### Calculated Young's modulus and elastic constant C33 of crystals that contain vanadium

This table brings together the Young's modulus and elastic constant C33 of 6 crystals that contain vanadium. The numbers come from calculations with LDA in VASP 6.6.1.

| crystal | Young's modulus (GPa) | C33 (GPa) |
|---|---|---|
| V3Al3N8 (P-6) | 120.4 | 308 |
| NaVSeS (P-6m2) | 127.7 | 147 |
| Ta2VN3 (P-6) | 466.2 | 703 |
| Ta2VN3 (R32) | 621.8 | 904 |
| VO2 (rutile) | 322.7 | 456 |
| Sc2VN3 (P-3m1) | 476.4 | 536 |

Among these crystals, Ta2VN3 (R32) has the highest Young's modulus, at 621.8 GPa, while V3Al3N8 has the lowest Young's modulus, at 120.4 GPa. Sorting the table by Young's modulus shows that the elastic constant C33 mostly increases along with it, in the sense that a higher Young's modulus tends to go with a higher elastic constant C33. An exception to this trend shows up with NaVSeS and V3Al3N8. Although NaVSeS has the higher Young's modulus of the two (127.7 GPa against 120.4 GPa), its elastic constant C33 is lower, at 147 GPa against 308 GPa.